## Computed formation energy, volume per atom and density for crystals of space group R-3m

The table lists the formation energy, volume per atom and density of 11 crystals of space group R-3m, calculated with MACE-MPA-0 in MACE 0.3.16. The mean atomic mass listed in the table is obtained from the formula and does not depend on the calculations.

| crystal | formation energy (eV/atom) | volume per atom (Å³) | mean atomic mass (u) | density (g/cm³) |
|---|---|---|---|---|
| SrPbTe2 | −1.0828 | 36.958 | 137.5 | 6.178 |
| Pd4Mo | −0.0439 | 15.362 | 104.3 | 11.277 |
| Zr3HfSe8 | −1.1033 | 22.088 | 90.3 | 6.791 |
| Nb7Co6 | −0.1919 | 14.411 | 77.2 | 8.899 |
| Nb3Al | −0.1476 | 17.612 | 76.4 | 7.206 |
| LaAgO2 | −2.3609 | 20.041 | 69.7 | 5.774 |
| Zr4C3 | −0.7957 | 14.979 | 57.3 | 6.350 |
| Nb2V2WC5 | −0.3393 | 10.280 | 53.2 | 8.587 |
| KLaO2 | −2.7996 | 19.186 | 52.5 | 4.544 |
| RbScS2 | −1.7178 | 24.655 | 48.6 | 3.276 |
| TiMn2B6 | −0.5282 | 7.739 | 24.7 | 5.307 |

The highest formation energy in the table belongs to Pd4Mo (−0.0439 eV/atom), the lowest formation energy to KLaO2 (−2.7996 eV/atom). A higher density is, for most entries, accompanied by a higher formation energy. This does not apply to every pair. Zr3HfSe8 has a higher density than TiMn2B6 (6.791 g/cm³ and 5.307 g/cm³) and nevertheless a lower formation energy (−1.1033 eV/atom and −0.5282 eV/atom). Averaged over the 3 crystals that contain niobium, the formation energy is −0.2263 eV/atom. For the remaining crystals the mean is −1.3040 eV/atom.